## Outward shift of the neighbours, maximum shift of a host atom and defect formation energy of point defects in crystals that contain niobium

The following table gathers 6 point defects in crystals that contain niobium, together with their outward shift of the neighbours, maximum shift of a host atom and defect formation energy as calculated at the r2SCAN level in VASP 6.6.1.

| crystal | crystal structure | defect | mean outward shift of neighbours (Å) | max. shift of a host atom (Å) | defect formation energy (eV) |
|---|---|---|---|---|---|
| ZrNbF6 | Fm-3m | Nb vacancy, cell of 31 atoms | 0.14 | 0.14 | -2.27 |
| ZrHfNbN3 | I4mm | Nb vacancy, cell of 29 atoms | 0.06 | 0.11 | 0.01 |
| Nb2PC | P6_3/mmc | P-on-C antisite, cell of 32 atoms | 0.17 | 0.17 | 0.98 |
| TiTa2NbAl12 | Pmmm | Ta-on-Al antisite (site 2 of 6), cell of 32 atoms | 0.02 | 0.06 | 1.02 |
| Nb2AsP | Cc | P vacancy (site 1 of 2), cell of 31 atoms | 0.03 | 0.05 | 4.68 |
| TaNbP2 | Pc | Ta-on-P antisite (site 2 of 2), cell of 32 atoms | 0.12 | 0.29 | 5.67 |

If you plot the maximum shift of a host atom against the outward shift of the neighbours, most points follow a rising trend, so a larger outward shift of the neighbours usually means a larger maximum shift of a host atom. You can see an exception in the Nb vacancy in ZrNbF6 and the Ta-on-P antisite in TaNbP2: the Nb vacancy in ZrNbF6 has the larger outward shift of the neighbours of the two, 0.14 Å compared with 0.12 Å, and still its maximum shift of a host atom (0.14 Å) is smaller than that of the Ta-on-P antisite in TaNbP2 (0.29 Å). The outward shift of the neighbours is largest for the P-on-C antisite in Nb2PC, at 0.17 Å, and smallest for the Ta-on-Al antisite in TiTa2NbAl12, at 0.02 Å. All defects here are neutral, and their energies refer to atoms exchanged with the pure elements.